The table lists the minimum direct gaps of 7 crystals that contain lanthanum, calculated with DD-RSH-CAM in VASP. The geometries come from a prior relaxation with HSE06. The mean atomic mass is not a calculated result. It follows from the formula.

| crystal | structure | mean atomic mass (u) | minimum direct gap (eV) |
|---|---|---|---|
| LaAuTe2 | Pnnm | 147.77 | 2.273 |
| LaAuS2 | Pnnm | 100.00 | 2.790 |
| Ba2LaTaO6 | C2/m | 69.05 | 6.366 |
| LaAuO2 | Pnnm | 91.97 | 4.023 |
| LaAuSe2 | Pnnm | 123.46 | 2.630 |
| LaGaO3 | cubic perovskite | 51.33 | 5.815 |
| LaLuAl2O6 | P-3m1 | 46.38 | 6.779 |

Of all entries, LaLuAl2O6 has the largest minimum direct gap, at 6.779 eV, and LaAuTe2 the smallest, at 2.273 eV. Crystals with a higher mean atomic mass mostly have a smaller minimum direct gap.

Compare Ba2LaTaO6 with LaGaO3: mean atomic mass 69.05 u against 51.33 u, minimum direct gap 6.366 eV against 5.815 eV. The mean atomic mass of Ba2LaTaO6 is higher, yet its minimum direct gap is larger. The series LaAuO2 4.023 eV, LaAuS2 2.790 eV, LaAuSe2 2.630 eV, LaAuTe2 2.273 eV changes one element down a group, and each step gives a fall in minimum direct gap.